### Crystals of space group P-6m2, calculated density and lattice thermal conductivity at 300 K

The table lists the density and lattice thermal conductivity at 300 K of 8 crystals of space group P-6m2, calculated with PET-OMat-S in UPET 0.3.1. Mean atomic mass is derived from composition and is not a calculated result.

\begin{tabular}{lrrr}
\hline
crystal & density (g/cm³) & lattice thermal conductivity at 300 K (W/(m K)) & mean atomic mass (u) \\
\hline
BaLiAs & 4.391 & 2.4 & 73.06 \\
GeSn & 5.288 & 6.4 & 95.67 \\
LaScO3 & 4.084 & 7.9 & 46.37 \\
LaLuO3 & 6.006 & 8.7 & 72.38 \\
ScGaIn2O6 & 5.790 & 10.1 & 44.03 \\
AlGaIn2O6 & 6.029 & 16.1 & 42.23 \\
MgZnO2 & 4.351 & 23.8 & 30.42 \\
SiGe & 3.801 & 35.9 & 50.36 \\
\hline
\end{tabular}

The highest lattice thermal conductivity at 300 K belongs to SiGe (35.9 W/(m K)), the lowest lattice thermal conductivity at 300 K to BaLiAs (2.4 W/(m K)). Where the lattice thermal conductivity at 300 K is higher, the mean atomic mass is mostly lower. SiGe and ScGaIn2O6 run against the tendency. SiGe has the higher lattice thermal conductivity at 300 K, 35.9 W/(m K) against 10.1 W/(m K), yet the higher mean atomic mass, 50.36 u against 44.03 u.